Results for phosphorus vacancies: outward shift of the neighbours and defect formation energy

SevenNet 0.13.0 was used to calculate outward shift of the neighbours and defect formation energy at the SevenNet-l3i5+D3(BJ) level for 13 phosphorus vacancies, and the table reports the values obtained.

```
crystal     crystal structure                                               defect  mean outward shift of neighbours (Å)  defect formation energy (eV)
GaP               zinc blende                          P vacancy, cell of 31 atoms                                 -0.21                          1.92
In4PN3                  P-43m                          P vacancy, cell of 31 atoms                                 -0.30                          1.35
Ga5InP6                    Cm            P vacancy (site 3 of 6), cell of 23 atoms                                 -0.10                          2.81
Al4CdP4Se                 R3m            P vacancy (site 2 of 4), cell of 39 atoms                                 -0.28                          4.19
B6P                      R-3m                          P vacancy, cell of 27 atoms                                  0.01                          6.34
Al4GaP5                   R3m            P vacancy (site 2 of 5), cell of 29 atoms                                 -0.24                          3.27
AlIn4Sb2P3                R3m            P vacancy (site 2 of 3), cell of 29 atoms                                 -0.43                          2.09
Ga2AsP                    R3m            P vacancy (site 2 of 2), cell of 31 atoms                                 -0.11                          2.91
Al4SbAs2P                  Pm                          P vacancy, cell of 31 atoms                                 -0.37                          3.57
AlP               zinc blende                          P vacancy, cell of 53 atoms                                 -0.36                          4.05
MgTi2P2O10             P2_1/c                          P vacancy, cell of 29 atoms                                 -0.01                         12.57
Al7GaAs4P4               Pmm2  P vacancy (next to 3 Al and 1 Ga), cell of 31 atoms                                 -0.36                          3.60
GaAlP2                  P-4m2                          P vacancy, cell of 31 atoms                                 -0.31                          3.41
```

Sorting the entries by outward shift of the neighbours does not produce any recognizable order in defect formation energy.

The energies listed are those of neutral defects, where atoms are exchanged with the pure elements.